This table collects the calculated maximum shift of a host atom and outward shift of the neighbours of 17 point defects in crystals that contain nitrogen. All values come from PET-OMAD-S calculations carried out in UPET.

```
crystal,crystal structure,defect,max. shift of a host atom (Å),mean outward shift of neighbours (Å)
YIn3N4,Pm-3m,"In-on-Y antisite, cell of 32 atoms",0.04,-0.04
TaNb3N4,Pmm2,"N vacancy (next to 5 Nb and 1 Ta), cell of 31 atoms",0.03,-0.02
Nb2CN,P-3m1,"C-on-N antisite, cell of 36 atoms",0.02,-0.01
Ti4C3N,Pm-3m,"C-on-N antisite, cell of 32 atoms",0.01,0.00
TiTaWN3,P3m1,"N vacancy (next to 3 Ti and 3 W), cell of 23 atoms",0.02,0.00
MoN,P6_3mc,"Mo vacancy (site 2 of 2), cell of 31 atoms",0.13,0.00
Nb2WCN2,P3m1,"N-on-C antisite, cell of 24 atoms",0.02,0.01
Zr2Hf3N5,C2/m,"N vacancy (next to 3 Hf and 3 Zr), cell of 29 atoms",0.05,0.03
HfN,rock salt,"Hf vacancy, cell of 31 atoms",0.06,0.04
AlGaPN,Pmm2,"N vacancy, cell of 31 atoms",0.24,0.07
HfTi3N4,R-3m,"Ti vacancy (site 1 of 2), cell of 31 atoms",0.08,0.07
Hf2Ti3CN4,R-3m,"Ti vacancy (site 2 of 2), cell of 39 atoms",0.08,0.08
ZrTi4N5,C2/m,"Ti vacancy (site 1 of 2), cell of 29 atoms",0.12,0.08
NbN,WC type,"Nb vacancy, cell of 35 atoms",0.13,0.10
ZrHfN2,P-6m2,"Hf vacancy, cell of 35 atoms",0.13,0.12
Al3GaPN3,P3m1,"P-on-Al antisite (next to 1 N), cell of 32 atoms",0.77,0.77
Al3InAsN3,P3m1,"As-on-N antisite (next to 1 Al), +3% biaxial strain in the (0001) plane, cell of 32 atoms",0.80,0.80
```

Crystals with a larger maximum shift of a host atom tend to have a larger outward shift of the neighbours as well. The In-on-Y antisite in YIn3N4 is an exception: its maximum shift of a host atom is larger than that of the C-on-N antisite in Ti4C3N (0.04 Å against 0.01 Å), yet its outward shift of the neighbours is smaller (−0.04 Å against 0.00 Å). The values of maximum shift of a host atom span the interval between the C-on-N antisite in Ti4C3N, with 0.01 Å, and the As-on-N antisite in Al3InAsN3, with 0.80 Å. The 3 crystals that contain aluminium have a mean maximum shift of a host atom of 0.60 Å, against 0.07 Å for the rest.